## Films with (110) faces: work function and density of states near the Fermi level

This table gives 8 films with (110) faces and their work function and density of states near the Fermi level. All values come from PBEsol calculations run in the unnamed plane-wave code.

```
crystal           crystal structure    film  work function (eV)  DOS within 0.2 eV of the Fermi level (states/eV per atom)
Al2CoIr(110)                Heusler  12.4 Å                5.01                                                        0.4
TiVC2(110)                   P4/mmm  10.5 Å                4.12                                                        0.4
AlNiCu2(110)                  F-43m   4.0 Å                4.70                                                        0.5
Al5Ni2PtRu2(110)             P4/mmm   8.5 Å                4.83                                                        0.5
ZnPdRuPb(110)                  P4mm   9.1 Å                4.43                                                        0.6
Mg2TaPt3(110)                P4/mmm   8.1 Å                4.49                                                        0.6
LaInCu2(110)                Heusler   9.6 Å                3.06                                                        0.7
ScHfCu2(110)                 P4/mmm   9.0 Å                3.80                                                        1.1
```

The table holds 3 crystals that contain copper. The mean density of states near the Fermi level is 0.8 states/eV per atom for these and 0.5 states/eV per atom for the rest. Most crystals with a larger work function show a lower density of states near the Fermi level. AlNiCu2(110) and TiVC2(110) are an exception. AlNiCu2(110) has the larger work function (4.70 eV against 4.12 eV). Yet its density of states near the Fermi level is higher, at 0.5 states/eV per atom against 0.4 states/eV per atom.